# Calculated densities of states near the Fermi level for crystals of space group Pm

Listed below are the densities of states near the Fermi level of 6 crystals of space group Pm. The values were calculated with GPAW 26.7.0 at the SCAN level. The crystal structures were not relaxed in these calculations but taken from a prior relaxation with PBE. Mean atomic masses were obtained from the formulae rather than from the calculations.

| crystal | mean atomic mass (u) | DOS within 0.2 eV of the Fermi level (states/eV per atom) |
|---|---|---|
| SiGe3Pb4 | 134 | 0.32 |
| SiGe3Sn4 | 90 | 0.09 |
| Ni3PdGe4 | 72 | 0.29 |
| Ni4Si3Ge | 49 | 0.25 |
| Ge2Pb5C | 149 | 0.39 |
| Si5Ge2C | 37 | 0.09 |

A broad positive correlation between mean atomic mass and density of states near the Fermi level is observed, with a higher mean atomic mass mostly going together with a higher density of states near the Fermi level. This tendency is not followed by SiGe3Sn4 and Ni4Si3Ge. Although the mean atomic mass of SiGe3Sn4 is higher (90 u against 49 u), its density of states near the Fermi level of 0.09 states/eV per atom is lower than the 0.25 states/eV per atom of Ni4Si3Ge.